This report covers 14 crystals that contain selenium. Their mean nearest-neighbour distance and density were obtained from SevenNet-l3i5 calculations carried out in SevenNet 0.13.0 and are given in the following table. Unlike the other columns, the mean atomic mass was not calculated but derived from the formula.

```
crystal      structure  mean nearest-neighbour distance (Å)  density (g/cm³)  mean atomic mass (u)
Gd2SeO2          P-3m1                               2.4667             7.72                 85.09
Pb5Se3S2          C2/m                               3.0370             7.69                133.70
MgSn2Pb3Se6       P3m1                               2.9973             6.76                113.10
BeCd5Se6         P-3m1                               2.7698             6.52                 87.07
Cu4SeS            Amm2                               2.2612             5.76                 60.87
LiInSe2       I4_1/amd                               2.7289             5.15                 69.93
Zr3TiSe2O6          Pm                               2.1071             5.11                 47.96
AlGaAg2Se4       I-42m                               2.4993             5.11                 78.54
ZnSe              P3m1                               2.4856             5.07                 72.18
CaZr2SnSe6      P4/mmm                               2.8384             4.67                 81.51
Mg3ZnSe3S       P4/mmm                               2.6963             4.26                 50.91
Mg3ZnSe2S2      P4/mmm                               2.6625             3.92                 45.04
Al6SeC3S2         P31m                               2.0551             2.88                 28.42
Na2Mg2SeC         Pmm2                               2.4639             2.31                 30.93
```

In general, the larger the mean nearest-neighbour distance, the higher the mean atomic mass, with some exceptions. The comparison of LiInSe2 with Gd2SeO2 runs against this tendency. Although the mean nearest-neighbour distance of LiInSe2 is larger, at 2.7289 Å compared with 2.4667 Å, its mean atomic mass of 69.93 u is lower than the 85.09 u of Gd2SeO2. A similar departure is observed when Mg3ZnSe3S is compared with ZnSe. The mean nearest-neighbour distance is larger for Mg3ZnSe3S (2.6963 Å) than for ZnSe (2.4856 Å), whereas the mean atomic mass of Mg3ZnSe3S (50.91 u) is lower than that of ZnSe (72.18 u). Although the mean nearest-neighbour distance of AlGaAg2Se4 (2.4993 Å) is close to that of Na2Mg2SeC (2.4639 Å), their mean atomic masses differ markedly, at 78.54 u and 30.93 u. At the upper end of the range, Pb5Se3S2 reaches a mean nearest-neighbour distance of 3.0370 Å. At the lower end stands Al6SeC3S2, with 2.0551 Å.